# A comparison of minimum direct gap and effective hole mass among crystals that contain tellurium

The table below lists the minimum direct gap and effective hole mass of 8 crystals that contain tellurium, calculated with GLLB-SC in GPAW 26.7.0. The crystal structures used here had been relaxed beforehand with PBE. The mean atomic mass column needs no calculation, since it is fixed by the formula of each crystal.

| crystal | minimum direct gap (eV) | hole mass (mₑ) | mean atomic mass (u) |
|---|---|---|---|
| Ga2CdTe4 (I-4) | 1.8 | 0.26 | 109 |
| KInTe2 (I4/mcm) | 2.1 | 0.71 | 102 |
| Ge5Te4S (Cm) | 1.1 | 0.25 | 91 |
| Na2Bi2TeS3 (Cm) | 2.4 | 0.80 | 86 |
| Mg2Cd2TeSe3 (Pmm2) | 2.1 | 0.68 | 80 |
| Zn4Te2SeS (Pm) | 0.9 | 0.23 | 78 |
| Ge3TeSeS (P3m1) | 1.0 | 0.31 | 76 |
| Li2GeTeO6 (R3) | 3.5 | 2.31 | 31 |

Where the minimum direct gap is larger, the effective hole mass is usually larger too. Compare Ga2CdTe4 and Ge3TeSeS. The minimum direct gap of Ga2CdTe4 (1.8 eV) is larger than that of Ge3TeSeS (1.0 eV), but the effective hole mass of Ga2CdTe4 (0.26 mₑ) is smaller than that of Ge3TeSeS (0.31 mₑ). Li2GeTeO6 has the largest effective hole mass in the set, at 2.31 mₑ, while the smallest effective hole mass belongs to Zn4Te2SeS, at 0.23 mₑ.